Survey of longitudinal speed of sound, minimum optical phonon frequency and transverse speed of sound across crystals of four elements

Below are 10 crystals of four elements. For each, the longitudinal speed of sound, minimum optical phonon frequency and transverse speed of sound were calculated with MACE-MPA-0, using MACE.

```
crystal     structure  longitudinal speed of sound (km/s)  min. optical phonon at Γ (cm⁻¹)  transverse speed of sound (km/s)
AgSnTeSe          R3m                                 3.2                             67.9                              1.54
MgHgTeSe          R3m                                 3.2                             38.5                              1.57
RbMgHBr2         Pmmm                                 3.7                             69.4                              2.24
Na2LaLuS4        C2/m                                 4.0                             71.7                              2.35
KScPBr            R3m                                 4.6                             73.1                              2.51
NbPt4MoSi6         Pm                                 5.3                             46.9                              2.85
CrAlWC         P6_3mc                                 6.2                             62.2                              3.40
CrInH2O4           Pm                                 6.8                            148.4                              3.86
WMoSi2Ge2      P4/mmm                                 6.7                            106.8                              4.09
Na2TaNbO6      P4/mmm                                 7.6                           -150.6                              4.29
```

The minimum optical phonon frequency reaches its maximum for CrInH2O4 and its minimum for Na2TaNbO6. The two values are 148.4 cm⁻¹ and -150.6 cm⁻¹. No clear connection between the longitudinal speed of sound and the minimum optical phonon frequency can be seen here.

Some frequencies in the table are listed as negative. These are imaginary frequencies by convention. They show that the structure is not stable in this form.